Using SIESTA 5.4.2 at the PBE level, we obtain the effective electron mass and minimum direct gap of 14 crystals of three elements, listed in the table. We first relax all structures with r2SCAN and then run the calculations on them. Unlike the other columns, the mean atomic mass results from the formula alone.

```
crystal,electron mass (mₑ),mean atomic mass (u),minimum direct gap (eV)
ScAlO3 (R-3),2.458,24.0,4.49
La3YO6 (Cm),1.323,60.2,3.97
LuAlO3 (P6_3/mmc),0.379,50.0,3.93
ScTaO4 (Cmc2_1),2.148,48.3,3.60
La3AlO6 (Cm),0.695,54.0,3.22
Si3Ge3N8 (C2),0.405,29.6,3.14
ZrSiO4 (P2_12_12),0.985,30.6,3.10
Hf3Ge3N8 (C2),0.668,61.8,1.78
Ag3PS3 (R3c),0.451,64.4,1.75
AlBiO3 (P6_3/mmc),0.264,56.8,1.62
GaInO3 (R-3c),0.170,46.5,1.53
Al4As3P (Pmm2),0.301,45.5,1.45
LiNbS3 (R3c),0.771,39.2,1.07
ZnCd5Te6 (P31m),0.070,116.1,0.85
```

Among the crystals, ScAlO3 reaches the largest minimum direct gap with 4.49 eV, while ZnCd5Te6 shows the smallest minimum direct gap with 0.85 eV. The effective electron mass and the minimum direct gap tend to move together: where the effective electron mass is larger, the minimum direct gap is usually larger too. A case that does not fit is the comparison of LiNbS3 (effective electron mass 0.771 mₑ, minimum direct gap 1.07 eV) with LuAlO3 (effective electron mass 0.379 mₑ, minimum direct gap 3.93 eV), where the larger effective electron mass is accompanied by a smaller minimum direct gap.